The table below lists the electron affinity and band gap of 7 sheets that contain selenium, calculated with PBE in VASP. Prior to these calculations, all structures were relaxed with PBE+D3(BJ).

| crystal | form | electron affinity (eV) | band gap (eV) |
|---|---|---|---|
| GaInSe2 | 4 layers | 4.40 | 0.89 |
| As2Se3 | single layer | 4.34 | 0.77 |
| TiPtSnSe6 | single layer | 4.83 | 0.47 |
| Bi2Se3 | 3 layers | 5.11 | 0.39 |
| BiSbTe2Se | 3 layers | 4.52 | 0.38 |
| ZrHfSe4 | 2 layers | 5.15 | 0.31 |
| TiSe2 | parallel, Se over Se | 5.65 | 0.29 |

The data suggest an inverse tendency: where the electron affinity is larger, the band gap is usually smaller. One departure from the trend concerns GaInSe2 and As2Se3. With 4.40 eV against 4.34 eV, GaInSe2 has the larger electron affinity, but its band gap (0.89 eV) is larger than that of As2Se3 (0.77 eV).